## Computed shear modulus, Poisson's ratio and bulk modulus for a set of crystals of space group P4/mmm

Calculated values (PBEsol, VASP) of the shear modulus, Poisson's ratio and bulk modulus are tabulated for 9 crystals of space group P4/mmm.

```
crystal,shear modulus (GPa),Poisson's ratio,bulk modulus (GPa)
Al2RuOs,121,0.2828,238.0
CoNiSi4,83,0.3035,183.3
Ba2SnPbO6,80,0.2425,126.4
Al2CoNi,70,0.3274,180.0
Y2SbP,47,0.2426,75.3
SrPbTe2,21,0.2730,39.6
Cs2AgAsCl6,15,0.2849,29.9
Na2IBr,10,0.2719,19.3
KAg,7,0.2946,13.9
```

Where the shear modulus is higher, the bulk modulus is mostly higher too. Ba2SnPbO6 and Al2CoNi run against this. Ba2SnPbO6 has the higher shear modulus (80 GPa against 70 GPa), but its bulk modulus, 126.4 GPa, is lower than the 180.0 GPa of Al2CoNi. Al2RuOs has the highest shear modulus (121 GPa) and KAg the lowest shear modulus (7 GPa).